### Nitrogen vacancies in crystals that contain nitrogen and their maximum gap near the Fermi level and maximum shift of a host atom

This update covers 15 nitrogen vacancies in crystals that contain nitrogen, with the maximum gap near the Fermi level and maximum shift of a host atom of each calculated with PBEsol in Quantum ESPRESSO 7.5.

```
crystal    crystal structure                                                                              defect  max. gap near the Fermi level (eV)  max. shift of a host atom (Å)
Si3Ge3N8                  R3                                          N vacancy (next to 3 Ge), cell of 27 atoms                               1.556                          0.137
Sn3N4                 P6_3/m                                           N vacancy (site 1 of 2), cell of 27 atoms                               0.756                          0.233
Al2BN3                     –                                                  N vacancy, sheet, cell of 23 atoms                               2.792                          0.175
YSc2N3                  Pmmm                                           N vacancy (site 1 of 4), cell of 23 atoms                               0.277                          0.127
B2PN                     R3m                                                         N vacancy, cell of 51 atoms                               0.339                          1.713
Y2Sc3N5                 C2/m                                           N vacancy (site 3 of 3), cell of 29 atoms                               0.209                          0.165
Ga3AlN4                 P3m1                                           N vacancy (site 2 of 4), cell of 31 atoms                               1.829                          0.079
Ga3InN4                 P3m1                                           N vacancy (site 1 of 4), cell of 31 atoms                               1.224                          0.140
Si3N4                   P31c                                           N vacancy (site 4 of 4), cell of 27 atoms                               2.775                          0.087
Al2In2PN3                 Pm  N vacancy (site 1 of 3), −2.4% biaxial strain in the (001) plane, cell of 31 atoms                               0.696                          2.909
Ga4InN5                  I-4                                 N vacancy (next to 3 Ga and 1 In), cell of 29 atoms                               1.917                          0.304
YScGaN3                 P3m1                                  N vacancy (next to 3 Sc and 3 Y), cell of 23 atoms                               0.444                          0.071
Ge3N4                  I-43d                                                         N vacancy, cell of 27 atoms                               1.055                          0.127
Al5GaN6                 P3m1                                           N vacancy (site 2 of 6), cell of 47 atoms                               2.445                          0.081
YSc5N6                  P2/m                                           N vacancy (site 2 of 4), cell of 23 atoms                               0.281                          0.085
```

Of the crystals in the table, the N vacancy in Al2In2PN3 has the largest maximum shift of a host atom, at 2.909 Å, and the N vacancy in YScGaN3 the smallest, at 0.071 Å. As far as this table goes, the maximum shift of a host atom and the maximum gap near the Fermi level look unrelated. Splitting the table, we find a mean maximum shift of a host atom of 1.118 Å for the 3 crystals that contain indium and 0.257 Å for the others.